### Films with (11-20) faces: mean nearest-neighbour distance and surface energy

This table covers 19 films with (11-20) faces and gives mean nearest-neighbour distance and surface energy for each. The values come from PET-OMAD-S calculations run in UPET.

```
crystal            crystal structure    film  mean nearest-neighbour distance (Å)  surface energy (J/m²)
Ge2SnPb3C2(11-20)               P3m1  10.3 Å                               2.4082                    0.6
In2CS(11-20)                     R3m   7.6 Å                               2.2359                    0.8
BaSrPI(11-20)                    R3m   9.2 Å                               3.0378                    0.5
ZnSiN2(11-20)                    R3m   6.1 Å                               1.7490                    1.2
NiRuGe4(11-20)                  R-3m   6.1 Å                               2.4232                    1.1
Ti2AlC(11-20)               P6_3/mmc   6.1 Å                               2.1761                    2.5
Cd2TeSe(11-20)                  P3m1   8.9 Å                               2.6380                    0.2
Al4C3(11-20)                    R-3m   8.3 Å                               1.9578                    2.0
Sn3Te2Se(11-20)                P-3m1   8.9 Å                               2.8724                    0.3
GaBSb2(11-20)                    R3m   8.1 Å                               2.3442                    0.5
TiNbCN(11-20)                    R3m   7.7 Å                               2.0610                    3.1
LiZnSb(11-20)                 P6_3mc   4.3 Å                               2.5935                    0.6
Sn2TeS(11-20)                   R-3m   8.5 Å                               2.7270                    0.3
TaNbC2(11-20)                  P-6m2   7.6 Å                               2.1330                    2.5
SrPtAs(11-20)               P6_3/mmc   4.3 Å                               2.6101                    0.8
MoP(11-20)                   WC type   6.5 Å                               2.3980                    2.5
Ga2CS(11-20)                     R3m   8.8 Å                               2.0303                    1.0
YCoO3(11-20)                    R-3c   5.3 Å                               1.9328                    1.2
Nb3VC2(11-20)                   P3m1   9.3 Å                               2.0728                    3.1
```

The largest mean nearest-neighbour distance belongs to BaSrPI(11-20) (3.0378 Å), and the smallest mean nearest-neighbour distance to ZnSiN2(11-20) (1.7490 Å). Surface energy and mean nearest-neighbour distance run in opposite directions, as a rule. A higher surface energy mostly comes with a smaller mean nearest-neighbour distance.

Compare MoP(11-20) with Ga2CS(11-20). The surface energy is 2.5 J/m² for MoP(11-20) and 1.0 J/m² for Ga2CS(11-20). The mean nearest-neighbour distance is 2.3980 Å and 2.0303 Å. So MoP(11-20) has the higher surface energy and yet the larger mean nearest-neighbour distance. Nb3VC2(11-20) and ZnSiN2(11-20) likewise go against the tendency. With 3.1 J/m², Nb3VC2(11-20) has the higher surface energy of the two. ZnSiN2(11-20) has 1.2 J/m². Yet the mean nearest-neighbour distance of Nb3VC2(11-20), 2.0728 Å, is larger than that of ZnSiN2(11-20), 1.7490 Å.